Crystals of two elements and their calculated volume per atom and Fermi velocity

This table contains the volume per atom and Fermi velocity of 17 crystals of two elements. All values were obtained from calculations with RPBE in GPAW.

```
crystal     structure  volume per atom (Å³)  mean Fermi velocity (×10⁵ m/s)
AlCo        CsCl type                 11.93                            2.96
TaGe         P6_3/mmc                 22.72                            3.84
BeNi        CsCl type                  9.16                            4.41
NbC          P6_3/mmc                 13.35                            5.75
IrMo             R-3m                 15.19                            6.09
InP         rock salt                 21.70                            6.88
GaNi        CsCl type                 12.77                            6.96
IrSn        NiAs type                 20.18                            7.12
AlAs        rock salt                 19.06                            7.30
WMo              Cmmm                 16.15                            7.43
Al2Ni            Immm                 13.83                            7.75
NbN         rock salt                 10.87                            8.53
GaAs        rock salt                 20.17                            9.02
InSb           P4/mmm                 28.89                            9.15
TaC         rock salt                 11.37                            9.37
Al2Pt    antifluorite                 17.88                            9.92
LiAl2        fluorite                 18.42                           10.82
```

For the crystals considered here, the Fermi velocity and the volume per atom vary largely independently of each other. Although the Fermi velocity of GaAs (9.02 ×10⁵ m/s) is close to that of InSb (9.15 ×10⁵ m/s), the two differ markedly in volume per atom, with 20.17 Å³ and 28.89 Å³. RPBE usually gives volumes slightly larger than measured ones, and therefore densities that are slightly too low.